## Computed density of states near the Fermi level and work function of films that contain phosphorus

The table lists the density of states near the Fermi level and work function of 8 films that contain phosphorus. I calculated all values with PBEsol in GPAW 26.7.0. The crystal structures used here had been relaxed beforehand with PBE.

| crystal | crystal structure | film | DOS within 0.2 eV of the Fermi level (states/eV per atom) | work function (eV) |
|---|---|---|---|---|
| InP(10-10) | – | 10 Å, P at the surface | 0.48 | 5.3 |
| GaAuAsP(11-20) | R3m | 3.9 Å | 0.42 | 5.2 |
| WP(100) | Pnma | 11.5 Å | 0.49 | 5.0 |
| Ta2AsP(010) | Imm2 | 5.1 Å | 0.82 | 4.6 |
| AlIn2P3(10-10) | P-3m1 | 13.2 Å | 0.27 | 4.6 |
| LiNiP(100) | – | 8 Å, Li at the surface | 0.58 | 4.4 |
| In2SbP(11-20) | – | 8 Å, P at the surface | 0.39 | 4.1 |
| Zr3P2S(110) | – | 8 Å, P at the surface | 0.55 | 3.9 |

Of the crystals in the table, InP(10-10) has the largest work function, at 5.3 eV, and Zr3P2S(110) has the smallest work function, at 3.9 eV. I see no clear connection between the work function and the density of states near the Fermi level of these crystals.